# Results for crystals of space group P4/mmm: mean nearest-neighbour distance and formation energy

We start with 9 crystals of space group P4/mmm. Their mean nearest-neighbour distance and formation energy were calculated with LDA in Quantum ESPRESSO 7.5, and the table shows the results.

| crystal | mean nearest-neighbour distance (Å) | formation energy (eV/atom) |
|---|---|---|
| LaYAl2O6 | 1.9902 | -3.679 |
| Sr2ZrTiO6 | 2.1216 | -3.585 |
| Ba4CaSn5O15 | 2.1940 | -2.519 |
| Ba4Sn5PbO15 | 2.2049 | -2.367 |
| TaAlCo2 | 2.4738 | -0.429 |
| Al2AsP | 2.5481 | -0.310 |
| Mg2PbPBr3 | 2.8028 | -1.005 |
| ScAlSb2 | 2.8291 | -0.429 |
| CsLiPb2Cl6 | 2.9676 | -1.416 |

The formation energy follows the mean nearest-neighbour distance fairly well here. In most pairs of crystals, the one with the larger mean nearest-neighbour distance also has the higher formation energy. Look at CsLiPb2Cl6 and Al2AsP to see that the rule is not strict: CsLiPb2Cl6 has a larger mean nearest-neighbour distance (2.9676 Å against 2.5481 Å), but a lower formation energy (-1.416 eV/atom against -0.310 eV/atom). Al2AsP stands out with the highest formation energy in the table (-0.310 eV/atom), while the lowest formation energy belongs to LaYAl2O6 (-3.679 eV/atom).